Table of maximum zone-centre phonon frequency without LO shift, shear modulus and elastic constant C33 for crystals of space group R3m

In the table, 20 crystals of space group R3m are listed together with their maximum zone-centre phonon frequency without LO shift, shear modulus and elastic constant C33, obtained from LDA calculations performed in SIESTA 5.4.2.

\begin{tabular}{lrrr}
\hline
crystal & max. phonon at Γ, no LO shift (cm⁻¹) & shear modulus (GPa) & C33 (GPa) \\
\hline
BN & 1418.0 & 102.7 & 42.1 \\
Zn2AsI & 275.6 & 17.0 & 55.8 \\
ReSeS & 374.8 & 34.0 & 61.1 \\
BiSbTeSe2 & 185.6 & 28.8 & 62.1 \\
BiSbSe3 & 198.8 & 29.9 & 63.1 \\
ScBiTeSe2 & 246.7 & 26.6 & 66.3 \\
TaNb3S8 & 393.0 & 33.6 & 70.3 \\
InCdBiTe & 164.4 & 16.0 & 75.9 \\
ReTeS & 384.7 & 25.1 & 76.1 \\
GaInBiAs & 240.2 & 23.9 & 94.3 \\
MgSnSeC & 648.6 & 13.3 & 95.0 \\
In2AsP & 311.3 & 30.5 & 118.7 \\
Si6SnPb & 450.1 & 40.7 & 130.5 \\
Zn5Hg2TeS6 & 356.1 & 21.7 & 131.9 \\
CaSiGe & 334.2 & 48.1 & 139.0 \\
Al2PN & 649.3 & 50.2 & 281.0 \\
AlInO3 & 669.5 & 92.9 & 348.3 \\
InBPN & 987.6 & 78.9 & 349.8 \\
ZrMoCN & 660.2 & 175.8 & 493.4 \\
B2PN & 1033.5 & 198.0 & 630.5 \\
\hline
\end{tabular}

A broad positive relation between maximum zone-centre phonon frequency without LO shift and shear modulus is observed: a higher maximum zone-centre phonon frequency without LO shift mostly goes with a higher shear modulus. This does not hold for MgSnSeC compared with BiSbSe3. With a higher maximum zone-centre phonon frequency without LO shift, 648.6 cm⁻¹ versus 198.8 cm⁻¹, MgSnSeC nonetheless has a lower shear modulus, 13.3 GPa versus 29.9 GPa. For AlInO3 and ZrMoCN, the maximum zone-centre phonon frequencies without LO shift agree closely (669.5 cm⁻¹ and 660.2 cm⁻¹), while the shear modulus is 92.9 GPa for the first and 175.8 GPa for the second. The calculations do not establish that every crystal listed can be made. Some of them are purely hypothetical.